**Results for crystals that contain lead: mean nearest-neighbour distance and density**

Listed here are mean nearest-neighbour distance and density for 9 crystals that contain lead. They were obtained from calculations with GPAW at the LDA level. Unlike the other columns, the mean atomic mass is obtained from the formula and not computed.

\begin{tabular}{lrrrr}
\hline
crystal & structure & mean nearest-neighbour distance (Å) & mean atomic mass (u) & density (g/cm³) \\
\hline
YPb3 & Cu3Au type & 3.35 & 177.63 & 11.0 \\
PbF2 & fluorite & 2.51 & 81.73 & 8.3 \\
SnPbTe2 & Pmm2 & 3.12 & 145.28 & 7.7 \\
LiAlPbBi2 & Pmmm & 2.87 & 131.82 & 7.3 \\
SiSnPbC & Pmm2 & 2.33 & 91.50 & 7.0 \\
Sc3PbB & Pm-3m & 2.48 & 70.58 & 6.1 \\
MgCdPb2P4 & I-4 & 2.53 & 84.38 & 5.5 \\
Si6SnPb & P-42m & 2.43 & 61.80 & 4.4 \\
Si14SnPb & P-42m & 2.38 & 44.94 & 3.5 \\
\hline
\end{tabular}

There is a tendency for the mean atomic mass to be higher in crystals whose density is higher, with some exceptions. A counterexample is PbF2 against LiAlPbBi2: its density is higher (8.3 g/cm³ against 7.3 g/cm³), but its mean atomic mass of 81.73 u is lower than the 131.82 u of LiAlPbBi2. LiAlPbBi2 has heavier atoms than PbF2 and is still less dense. The larger volume per atom explains this: 29.87 Å³ against 16.26 Å³, with density equal to mean atomic mass divided by volume per atom. Splitting the table by whether the crystals contain silicon gives mean densities of 5.0 g/cm³ for those 3 crystals and 7.7 g/cm³ for the others.